Here are 9 crystals of space group R3m with their band gaps. The values come from LDA calculations run in GPAW. For the geometries, I used structures that had already been relaxed with PBEsol, a different method. The mean atomic mass is taken from the formula, not from any of the calculations.

| crystal | mean atomic mass (u) | band gap (eV) |
|---|---|---|
| ZrNbPb2O6 | 69.5 | 0.0 |
| NbWC | 96.3 | 0.0 |
| YAgSeO | 72.9 | 0.0 |
| TlBiTeSe | 155.0 | 0.1 |
| Al2SbP | 51.7 | 0.3 |
| CdZnS2 | 60.5 | 1.2 |
| VTl3Se3S | 116.6 | 1.4 |
| PbTiO3 | 60.6 | 2.0 |
| RbLiIBr | 74.8 | 3.1 |

In this set, knowing the band gap doesn't tell you much about the mean atomic mass.

Band gaps from LDA usually fall short of the measured values.